SIESTA calculations with LDA give the work function, maximum atomic spin moment and density of states near the Fermi level of the 19 films with (11-20) faces listed here. All crystal structures had been relaxed with PBEsol prior to these calculations.

```json
[
  {"crystal": "Mn2Co2SiGe(11-20)", "crystal structure": "P-6m2", "film": "4.0 Å", "work function (eV)": 4.754, "max. spin moment of an atom (μB)": 2.41, "DOS within 0.2 eV of the Fermi level (states/eV per atom)": 1.091},
  {"crystal": "FeCoNi(11-20)", "crystal structure": "P3m1", "film": "3.7 Å", "work function (eV)": 4.378, "max. spin moment of an atom (μB)": 2.97, "DOS within 0.2 eV of the Fermi level (states/eV per atom)": 1.406},
  {"crystal": "Al3Co3Cu3Ir(11-20)", "crystal structure": "–", "film": "8 Å, Co at the surface", "work function (eV)": 4.646, "max. spin moment of an atom (μB)": 1.52, "DOS within 0.2 eV of the Fermi level (states/eV per atom)": 0.824},
  {"crystal": "Na2MnN2(11-20)", "crystal structure": "P-3m1", "film": "8.9 Å", "work function (eV)": 1.573, "max. spin moment of an atom (μB)": 2.44, "DOS within 0.2 eV of the Fermi level (states/eV per atom)": 0.337},
  {"crystal": "FePd(11-20)", "crystal structure": "R-3m", "film": "9.3 Å", "work function (eV)": 4.455, "max. spin moment of an atom (μB)": 3.11, "DOS within 0.2 eV of the Fermi level (states/eV per atom)": 0.881},
  {"crystal": "AlCo(11-20)", "crystal structure": "WC type", "film": "6.8 Å", "work function (eV)": 4.202, "max. spin moment of an atom (μB)": 0.87, "DOS within 0.2 eV of the Fermi level (states/eV per atom)": 0.996},
  {"crystal": "Al3Co(11-20)", "crystal structure": "R-3m", "film": "4.2 Å", "work function (eV)": 4.084, "max. spin moment of an atom (μB)": 1.32, "DOS within 0.2 eV of the Fermi level (states/eV per atom)": 0.967},
  {"crystal": "Zr3TiW2C6(11-20)", "crystal structure": "–", "film": "9 Å, Ti at the surface", "work function (eV)": 2.958, "max. spin moment of an atom (μB)": 0.00, "DOS within 0.2 eV of the Fermi level (states/eV per atom)": 0.380},
  {"crystal": "CaMn2Sb2(11-20)", "crystal structure": "P-3m1", "film": "6.3 Å", "work function (eV)": 3.835, "max. spin moment of an atom (μB)": 3.11, "DOS within 0.2 eV of the Fermi level (states/eV per atom)": 0.722},
  {"crystal": "CoAg(11-20)", "crystal structure": "WC type", "film": "9.3 Å", "work function (eV)": 4.355, "max. spin moment of an atom (μB)": 1.75, "DOS within 0.2 eV of the Fermi level (states/eV per atom)": 1.262},
  {"crystal": "ZnCoSO(11-20)", "crystal structure": "P3m1", "film": "5.2 Å", "work function (eV)": 5.019, "max. spin moment of an atom (μB)": 2.47, "DOS within 0.2 eV of the Fermi level (states/eV per atom)": 0.621},
  {"crystal": "CrFeTe2(11-20)", "crystal structure": "P-3m1", "film": "4.0 Å", "work function (eV)": 4.372, "max. spin moment of an atom (μB)": 2.99, "DOS within 0.2 eV of the Fermi level (states/eV per atom)": 1.485},
  {"crystal": "HfVN2(11-20)", "crystal structure": "P-6m2", "film": "8.9 Å", "work function (eV)": 2.757, "max. spin moment of an atom (μB)": 1.38, "DOS within 0.2 eV of the Fermi level (states/eV per atom)": 0.643},
  {"crystal": "NiPt(11-20)", "crystal structure": "R-3m", "film": "9.4 Å", "work function (eV)": 4.888, "max. spin moment of an atom (μB)": 0.89, "DOS within 0.2 eV of the Fermi level (states/eV per atom)": 1.688},
  {"crystal": "CoPtO2(11-20)", "crystal structure": "R-3m", "film": "5.6 Å", "work function (eV)": 5.044, "max. spin moment of an atom (μB)": 1.51, "DOS within 0.2 eV of the Fermi level (states/eV per atom)": 0.818},
  {"crystal": "CoPd(11-20)", "crystal structure": "R-3m", "film": "9.2 Å", "work function (eV)": 4.633, "max. spin moment of an atom (μB)": 1.99, "DOS within 0.2 eV of the Fermi level (states/eV per atom)": 1.296},
  {"crystal": "CoRh(11-20)", "crystal structure": "WC type", "film": "7.9 Å", "work function (eV)": 4.450, "max. spin moment of an atom (μB)": 1.92, "DOS within 0.2 eV of the Fermi level (states/eV per atom)": 1.802},
  {"crystal": "CoPt(11-20)", "crystal structure": "R-3m", "film": "9.3 Å", "work function (eV)": 4.919, "max. spin moment of an atom (μB)": 1.99, "DOS within 0.2 eV of the Fermi level (states/eV per atom)": 1.291},
  {"crystal": "CoNi(11-20)", "crystal structure": "R-3m", "film": "4.9 Å", "work function (eV)": 4.542, "max. spin moment of an atom (μB)": 1.84, "DOS within 0.2 eV of the Fermi level (states/eV per atom)": 1.428}
]
```

Despite similar work functions, 4.455 eV and 4.542 eV, the maximum atomic spin moment of FePd(11-20) (3.11 μB) differs clearly from that of CoNi(11-20) (1.84 μB). No clear trend links the work function to the maximum atomic spin moment for these crystals. The mean maximum atomic spin moment is 3.02 μB for the 3 crystals that contain iron and 1.71 μB for all others.